The minimum direct gaps of crystals of four elements

Calculations with RPBE in GPAW 26.7.0 provide the minimum direct gaps of the 14 crystals of four elements gathered in the table below. All structures had first been relaxed with PBE, and the present calculations were carried out on these relaxed structures. The mean atomic mass is listed alongside the calculated values, although it follows simply from the composition given by the formula.

```
crystal      structure  minimum direct gap (eV)  mean atomic mass (u)
TiMoBi2O8           C2                      1.7                 57.48
Sc2TiSiO7           Cm                      4.1                 25.26
AlGaB2N4          P3m1                      3.7                 21.79
HfCd2PbO6         I4/m                      0.9                 70.65
Mg5PbTe5Se        P3m1                      1.8                 87.14
Ba2HfTiO6        Fm-3m                      2.4                 59.70
Zr2Co2SbP          R3m                      1.1                 75.51
Ga3SbAsP          Imm2                      0.2                 72.80
Al3Ga2BN6         P3m1                      2.9                 26.27
TiSi2SnO8           P3                      3.5                 29.23
ZnPbSeS            R3m                      1.7                 95.90
CaZnI2F2          R-3m                      3.2                 66.21
Zn2Cd4Se3S3       P3m1                      0.8                 76.12
AlGaIn4P6           Pm                      0.9                 61.82
```

- Of the crystals listed, Sc2TiSiO7 has the largest minimum direct gap, 4.1 eV, and Ga3SbAsP the smallest, at 0.2 eV.
- A tendency can be seen between the two properties, in that a larger minimum direct gap usually comes with a lower mean atomic mass.
- The tendency does not hold everywhere. Compared with AlGaIn4P6, Mg5PbTe5Se has the larger minimum direct gap (1.8 eV against 0.9 eV) but a mean atomic mass that is higher, 87.14 u against 61.82 u.